### Crystals that contain selenium: volume per atom and effective electron mass

GPAW 26.7.0 calculations with PBE+D3 supplied the volume per atom and effective electron mass of the 12 crystals that contain selenium tabulated below.

<table>
<tr><th>crystal</th><th>structure</th><th>volume per atom (Å³)</th><th>electron mass (mₑ)</th></tr>
<tr><td>Mg3ZnSe4</td><td>P4/mmm</td><td>19.9</td><td>0.244</td></tr>
<tr><td>Zn3CdTe2SeS</td><td>Cm</td><td>25.9</td><td>0.095</td></tr>
<tr><td>Zn3CdTe2Se2</td><td>Cmm2</td><td>26.8</td><td>0.081</td></tr>
<tr><td>In4Se3S</td><td>P3m1</td><td>29.0</td><td>0.084</td></tr>
<tr><td>In2SeS</td><td>P6_3mc</td><td>28.3</td><td>0.109</td></tr>
<tr><td>GaInSeS</td><td>P-6m2</td><td>25.8</td><td>0.126</td></tr>
<tr><td>Zn4Te2SeS</td><td>P-42m</td><td>24.5</td><td>0.109</td></tr>
<tr><td>SnSeS</td><td>P3m1</td><td>24.9</td><td>0.355</td></tr>
<tr><td>GaSe</td><td>R3m</td><td>25.2</td><td>0.107</td></tr>
<tr><td>GaInSeS</td><td>R3m</td><td>25.8</td><td>0.121</td></tr>
<tr><td>Li2Se</td><td>antifluorite</td><td>17.2</td><td>0.369</td></tr>
<tr><td>Zn3CdSe2S2</td><td>P3m1</td><td>22.3</td><td>0.118</td></tr>
</table>

Crystals with a larger effective electron mass tend to have a smaller volume per atom. Compared with Zn4Te2SeS, GaInSeS (P-6m2) has a larger effective electron mass, 0.126 mₑ against 0.109 mₑ. Even so, its volume per atom of 25.8 Å³ is larger than that of Zn4Te2SeS, 24.5 Å³. Also at odds with the tendency is In2SeS relative to Zn3CdTe2SeS. Its effective electron mass (0.109 mₑ) is larger than that of Zn3CdTe2SeS (0.095 mₑ), and still its volume per atom (28.3 Å³) is larger than the value for Zn3CdTe2SeS (25.9 Å³). Between Zn3CdTe2Se2, at 0.081 mₑ, and Li2Se, at 0.369 mₑ, lie all other effective electron masses of the table.